Crystals that contain vanadium and their density and mean nearest-neighbour distance

For 11 crystals that contain vanadium, density and mean nearest-neighbour distance were calculated with Quantum ESPRESSO 7.5 at the vdW-DF3-opt2 level, and the results are collected below. Mean atomic masses were taken from the formulas, not from the calculations.

```
crystal  structure  density (g/cm³)  mean atomic mass (u)  mean nearest-neighbour distance (Å)
VPdPt         Pmmm           13.689                117.48                               2.6791
V3MoSi2       Fmm2            6.268                 50.82                               2.4722
VGa           Cmcm            7.207                 60.33                               2.5157
TaV         P4/mmm           12.373                115.95                               2.6920
V3B2        P4/mbm            5.955                 34.89                               2.0795
VPdPt         Pmmn           13.672                117.48                               2.6660
TaV      CsCl type           12.425                115.95                               2.7203
TaV         P4/nmm           12.398                115.95                               2.6687
VCr      CsCl type            7.077                 51.47                               2.5034
VB            Cmcm            5.719                 30.88                               2.0063
VCr3         Fm-3m            7.360                 51.73                               2.4750
```

As a rule, a higher mean atomic mass goes along with a larger mean nearest-neighbour distance in this table. The trend does not hold for VPdPt (Pmmn) and TaV (P4/mmm). Although VPdPt (Pmmn) has the higher mean atomic mass (117.48 u against 115.95 u), its mean nearest-neighbour distance is smaller: 2.6660 Å against 2.6920 Å. Ranked by mean nearest-neighbour distance, TaV (CsCl type) stands at the top with 2.7203 Å and VB at the bottom with 2.0063 Å.